Shear modulus, density, elastic constant C11 and minimum optical phonon frequency of crystals of space group P3m1 that contain nitrogen

Below are 13 crystals of space group P3m1 that contain nitrogen with their shear modulus, density, elastic constant C11 and minimum optical phonon frequency. All values were calculated with r2SCAN using the unnamed code.

```json
[
  {"crystal": "ScIn3N4", "shear modulus (GPa)": 54, "density (g/cm³)": 6.1, "C11 (GPa)": 227.41, "min. optical phonon at Γ (cm⁻¹)": 68.08},
  {"crystal": "Ga2InAs2N", "shear modulus (GPa)": 15, "density (g/cm³)": 5.6, "C11 (GPa)": 86.94, "min. optical phonon at Γ (cm⁻¹)": 45.21},
  {"crystal": "Hf2TiC2N", "shear modulus (GPa)": 196, "density (g/cm³)": 10.7, "C11 (GPa)": 519.53, "min. optical phonon at Γ (cm⁻¹)": 113.04},
  {"crystal": "ZrHfCN", "shear modulus (GPa)": 152, "density (g/cm³)": 10.0, "C11 (GPa)": 479.39, "min. optical phonon at Γ (cm⁻¹)": 159.00},
  {"crystal": "In3AsPN", "shear modulus (GPa)": 29, "density (g/cm³)": 5.6, "C11 (GPa)": 112.33, "min. optical phonon at Γ (cm⁻¹)": 39.58},
  {"crystal": "Al5GaAs3N3", "shear modulus (GPa)": 53, "density (g/cm³)": 4.1, "C11 (GPa)": 172.78, "min. optical phonon at Γ (cm⁻¹)": 49.93},
  {"crystal": "Al2PN", "shear modulus (GPa)": 68, "density (g/cm³)": 2.7, "C11 (GPa)": 209.05, "min. optical phonon at Γ (cm⁻¹)": 159.07},
  {"crystal": "GaIn3N4", "shear modulus (GPa)": 63, "density (g/cm³)": 6.7, "C11 (GPa)": 234.41, "min. optical phonon at Γ (cm⁻¹)": 65.80},
  {"crystal": "ZrNbN", "shear modulus (GPa)": 107, "density (g/cm³)": 7.4, "C11 (GPa)": 380.87, "min. optical phonon at Γ (cm⁻¹)": 136.09},
  {"crystal": "Hf2WCN2", "shear modulus (GPa)": 179, "density (g/cm³)": 14.1, "C11 (GPa)": 541.79, "min. optical phonon at Γ (cm⁻¹)": 82.95},
  {"crystal": "TiMoN", "shear modulus (GPa)": 130, "density (g/cm³)": 7.2, "C11 (GPa)": 455.09, "min. optical phonon at Γ (cm⁻¹)": 182.37},
  {"crystal": "TaVN", "shear modulus (GPa)": 132, "density (g/cm³)": 11.4, "C11 (GPa)": 480.12, "min. optical phonon at Γ (cm⁻¹)": 151.42},
  {"crystal": "Nb2WCN2", "shear modulus (GPa)": 235, "density (g/cm³)": 10.5, "C11 (GPa)": 626.33, "min. optical phonon at Γ (cm⁻¹)": 152.82}
]
```

On the whole, the shear modulus rises with the elastic constant C11. For ScIn3N4 and Al2PN the order is different: ScIn3N4 has the higher elastic constant C11 (227.41 GPa versus 209.05 GPa), while its shear modulus (54 GPa) is lower than that of Al2PN (68 GPa). Nb2WCN2 has the highest shear modulus (235 GPa), while Ga2InAs2N has the lowest shear modulus (15 GPa).